## Calculated lattice parameter a and density for crystals with the half-Heusler structure that contain oxygen

Here we turn to 10 crystals with the half-Heusler structure that contain oxygen. Their lattice parameter a and density, as calculated with r2SCAN in VASP, are listed in the table that follows. Unlike the other columns, the mean atomic mass is not calculated but simply read off from the formula.

```
crystal   a (Å)  mean atomic mass (u)  density (g/cm³)
CeTeO    6.7036                  94.6             6.26
CeSeO    6.2903                  78.4             6.27
ZrTeO    6.3639                  78.3             6.05
CeSO     6.0780                  62.7             5.57
ZrSeO    5.9673                  62.1             5.82
KAgO     6.0188                  54.3             4.96
NaAgO    5.5940                  49.0             5.57
LiAgO    5.3438                  43.6             5.69
YOF      5.3828                  41.3             5.28
KLiO     5.8045                  20.7             2.11
```

The lattice parameter a is largest for CeTeO, where it reaches 6.7036 Å, and smallest for LiAgO, where it comes to 5.3438 Å. We can see a general tendency here: where the lattice parameter a is larger, the mean atomic mass is mostly higher as well. KLiO is one case that doesn't fit. Its lattice parameter a of 5.8045 Å is larger than the 5.3438 Å of LiAgO. Its mean atomic mass of 20.7 u is lower than the 43.6 u of LiAgO. The 3 crystals that contain cerium have a mean lattice parameter a of 6.3573 Å, while the remaining ones average 5.7822 Å. Consider CeSO 6.0780 Å, CeSeO 6.2903 Å, CeTeO 6.7036 Å. Here one element moves down its group of the periodic table, and the lattice parameter a grows steadily from one member to the next.